Let's look at 19 crystals that contain scandium. We use Quantum ESPRESSO with PBE to calculate their effective hole mass and mean nearest-neighbour distance, and the table sums them up. One column is not a calculated result: the mean atomic mass, which we read off the formula.

```json
[
  {"crystal": "Sc5AlN6", "structure": "P31m", "hole mass (mₑ)": 0.385, "mean nearest-neighbour distance (Å)": 2.0604, "mean atomic mass (u)": 28},
  {"crystal": "LaSc2AlN4", "structure": "P2/m", "hole mass (mₑ)": 0.405, "mean nearest-neighbour distance (Å)": 2.2026, "mean atomic mass (u)": 39},
  {"crystal": "Y2Sc2Al3N7", "structure": "R-3m", "hole mass (mₑ)": 0.417, "mean nearest-neighbour distance (Å)": 2.2036, "mean atomic mass (u)": 32},
  {"crystal": "Sc4In3N7", "structure": "R-3m", "hole mass (mₑ)": 0.418, "mean nearest-neighbour distance (Å)": 2.2808, "mean atomic mass (u)": 44},
  {"crystal": "YScInN3", "structure": "P-3m1", "hole mass (mₑ)": 0.435, "mean nearest-neighbour distance (Å)": 2.3459, "mean atomic mass (u)": 48},
  {"crystal": "Sc2AlN3", "structure": "C2/m", "hole mass (mₑ)": 0.456, "mean nearest-neighbour distance (Å)": 2.1421, "mean atomic mass (u)": 26},
  {"crystal": "Y2Sc4AlInN8", "structure": "P-1", "hole mass (mₑ)": 0.474, "mean nearest-neighbour distance (Å)": 2.2311, "mean atomic mass (u)": 38},
  {"crystal": "Sc2Al2GaN5", "structure": "C2/m", "hole mass (mₑ)": 0.479, "mean nearest-neighbour distance (Å)": 2.0765, "mean atomic mass (u)": 28},
  {"crystal": "Sc4InN5", "structure": "C2/m", "hole mass (mₑ)": 0.515, "mean nearest-neighbour distance (Å)": 2.2284, "mean atomic mass (u)": 36},
  {"crystal": "ScPb2AsO6", "structure": "Fm-3m", "hole mass (mₑ)": 0.555, "mean nearest-neighbour distance (Å)": 2.0905, "mean atomic mass (u)": 63},
  {"crystal": "ScAlInN3", "structure": "P3m1", "hole mass (mₑ)": 0.627, "mean nearest-neighbour distance (Å)": 2.1894, "mean atomic mass (u)": 38},
  {"crystal": "ScAl2In2N5", "structure": "R3m", "hole mass (mₑ)": 0.644, "mean nearest-neighbour distance (Å)": 1.9939, "mean atomic mass (u)": 40},
  {"crystal": "ScAl2InN4", "structure": "P3m1", "hole mass (mₑ)": 0.737, "mean nearest-neighbour distance (Å)": 1.9614, "mean atomic mass (u)": 34},
  {"crystal": "ScAlGa2N4", "structure": "P-4m2", "hole mass (mₑ)": 0.911, "mean nearest-neighbour distance (Å)": 1.9744, "mean atomic mass (u)": 33},
  {"crystal": "Mg2ScNbO6", "structure": "P4/mmm", "hole mass (mₑ)": 1.783, "mean nearest-neighbour distance (Å)": 2.0838, "mean atomic mass (u)": 28},
  {"crystal": "ScInO3", "structure": "R-3", "hole mass (mₑ)": 1.894, "mean nearest-neighbour distance (Å)": 2.0908, "mean atomic mass (u)": 42},
  {"crystal": "Sc2O3", "structure": "C2/m", "hole mass (mₑ)": 2.527, "mean nearest-neighbour distance (Å)": 2.0132, "mean atomic mass (u)": 28},
  {"crystal": "ScGaCu2O4", "structure": "P312", "hole mass (mₑ)": 2.832, "mean nearest-neighbour distance (Å)": 1.9096, "mean atomic mass (u)": 38},
  {"crystal": "ScAlO3", "structure": "Cc", "hole mass (mₑ)": 3.039, "mean nearest-neighbour distance (Å)": 1.8191, "mean atomic mass (u)": 24}
]
```

If we scan the effective hole mass column, ScAlO3 comes out on top and Sc5AlN6 ends up at the bottom. If we compare any two crystals, the one with the larger mean nearest-neighbour distance most often has the smaller effective hole mass. Take Sc4InN5 and Sc5AlN6. The mean nearest-neighbour distance of Sc4InN5 is larger, 2.2284 Å against 2.0604 Å, but its effective hole mass, 0.515 mₑ, is larger than that of Sc5AlN6, 0.385 mₑ. The mean nearest-neighbour distance doesn't separate ScPb2AsO6 from ScInO3 (2.0905 Å against 2.0908 Å), but the effective hole mass does: 0.555 mₑ against 1.894 mₑ. Averaging the effective hole mass over the 6 crystals that contain oxygen gives 2.105 mₑ. Over the remaining crystals it gives 0.531 mₑ.